For 12 crystals of three elements, the formation energy, minimum optical phonon frequency and maximum zone-centre phonon frequency without LO shift were calculated in UPET at the PET-OMat-S level and are listed in the table.

| crystal | structure | formation energy (eV/atom) | min. optical phonon at Γ (cm⁻¹) | max. phonon at Γ, no LO shift (cm⁻¹) |
|---|---|---|---|---|
| TaRuW | P3m1 | 0.17 | −30.53 | 187.0 |
| Fe2CoPt | Immm | −0.05 | 54.08 | 257.4 |
| Fe2Ni3Pt3 | P4mm | −0.15 | 94.78 | 249.7 |
| Co6SiGe2 | P-6 | −0.19 | 86.01 | 373.8 |
| Au3Pd3Sn2 | Pm | −0.29 | 25.63 | 179.1 |
| NbGaNi2 | P4/mmm | −0.30 | 139.10 | 235.2 |
| Al3NiCu | I4mm | −0.30 | 87.48 | 289.4 |
| Pt3IrGe4 | Pm | −0.44 | 46.73 | 248.0 |
| HfNb2Si6 | C222 | −0.51 | 108.79 | 381.5 |
| LaNi2Si3 | P6/mmm | −0.60 | 117.12 | 369.8 |
| Zr3CN | R-3 | −1.09 | 146.37 | 544.5 |
| Ti7C2N5 | C2/m | −1.55 | 180.15 | 650.9 |

The formation energy mostly runs against the minimum optical phonon frequency. A crystal whose minimum optical phonon frequency is higher usually has a lower formation energy. An exception appears with Fe2Ni3Pt3, whose minimum optical phonon frequency of 94.78 cm⁻¹ exceeds that of Pt3IrGe4 (46.73 cm⁻¹). Its formation energy, −0.15 eV/atom, is nevertheless higher than that of Pt3IrGe4, −0.44 eV/atom. Fe2CoPt and Au3Pd3Sn2 form a further exception. Fe2CoPt's minimum optical phonon frequency is higher, at 54.08 cm⁻¹ against 25.63 cm⁻¹, and still its formation energy is higher: −0.05 eV/atom against −0.29 eV/atom for Au3Pd3Sn2. TaRuW has the highest formation energy, at 0.17 eV/atom. Ti7C2N5 has the lowest, at −1.55 eV/atom.

Negative values here are imaginary frequencies rather than real ones, and they indicate that the structure is unstable in this form.